## Calculated Young's modulus, elastic constant C11 and Poisson's ratio of crystals that contain titanium

The table below gives the Young's modulus, elastic constant C11 and Poisson's ratio of 16 crystals that contain titanium. I calculated all values with PET-OMAD-S in UPET.

```
crystal                    Young's modulus (GPa)  C11 (GPa)  Poisson's ratio
TiTaNb2 (Heusler)                           54.8      170.1           0.4345
LiTiAg2 (Heusler)                           75.1      104.5           0.3560
Ti2TaNbRu4 (P4/mmm)                        198.6      333.8           0.3553
TiAlC2 (P4/mmm)                            225.0      403.1           0.3531
Mg2TiGeSe6 (R3)                             56.8       98.2           0.3448
TiRuWC (P-6m2)                             249.6      448.0           0.3411
Ti3NbGe2 (I4mm)                            143.9      170.9           0.3256
Ti3Ta2Nb2N7 (R3m)                          343.3      450.6           0.2990
PbTiO3 (cubic perovskite)                  234.2      294.8           0.2782
Ti2PN (R-3m)                               254.9      311.5           0.2774
Hf2TiNbN4 (R3m)                            363.3      441.3           0.2691
HfTi2N3 (P-3m1)                            385.9      439.8           0.2470
Ti2VCN2 (I4mm)                             414.0      490.2           0.2445
Ti2TaAl5 (P4/mmm)                          182.0      179.6           0.2297
HfTi2C2N (P-3m1)                           427.2      475.1           0.2115
TiB2 (P6/mmm)                              555.1      635.3           0.1176
```

Crystals with a higher Young's modulus mostly have a lower Poisson's ratio. Compared with Ti2TaAl5, Ti3Ta2Nb2N7 has a higher Young's modulus, 343.3 GPa against 182.0 GPa. Its Poisson's ratio, however, is higher: 0.2990 for Ti3Ta2Nb2N7 and 0.2297 for Ti2TaAl5. The Poisson's ratio ranges from 0.1176 for TiB2 to 0.4345 for TiTaNb2.